### Calculated ionisation energy and band gap of films with (110) faces

For 9 films with (110) faces, the ionisation energy and band gap were calculated with PBE using VASP 6.6.1, and the results are gathered in the following table. The crystal structures used in these calculations had previously been relaxed with PBEsol.

<table>
<tr><th>crystal</th><th>crystal structure</th><th>film</th><th>ionisation energy (eV)</th><th>band gap (eV)</th></tr>
<tr><td>LiAlF4(110)</td><td>–</td><td>9 Å, F at the surface</td><td>9.640</td><td>6.69</td></tr>
<tr><td>SiGeO4(110)</td><td>C222_1</td><td>10.0 Å</td><td>8.053</td><td>3.79</td></tr>
<tr><td>TaBiO4(110)</td><td>I4_1/amd</td><td>10.5 Å</td><td>7.346</td><td>3.12</td></tr>
<tr><td>AgGaS2(110)</td><td>I-42d</td><td>4.0 Å</td><td>6.293</td><td>2.50</td></tr>
<tr><td>ZrO2(110)</td><td>I4_1/amd</td><td>7.1 Å</td><td>5.861</td><td>3.27</td></tr>
<tr><td>Zn2SO(110)</td><td>P4/mmm</td><td>4.7 Å</td><td>5.725</td><td>1.38</td></tr>
<tr><td>GaInP2(110)</td><td>I-42d</td><td>6.0 Å</td><td>5.294</td><td>0.59</td></tr>
<tr><td>Sb4Te3Se3(110)</td><td>P-1</td><td>14.0 Å</td><td>4.806</td><td>0.36</td></tr>
<tr><td>PbS(110)</td><td>rock salt</td><td>12.5 Å</td><td>4.483</td><td>1.05</td></tr>
</table>

- There is a general tendency for the band gap to increase along with the ionisation energy: a higher ionisation energy usually goes together with a larger band gap.
- TaBiO4(110) runs against this tendency: its ionisation energy of 7.346 eV is higher than that of ZrO2(110) (5.861 eV), yet its band gap, 3.12 eV, is smaller than the 3.27 eV found for ZrO2(110).
- Within this set, LiAlF4(110) has the largest band gap, at 6.69 eV, whereas Sb4Te3Se3(110) has the smallest band gap, at 0.36 eV.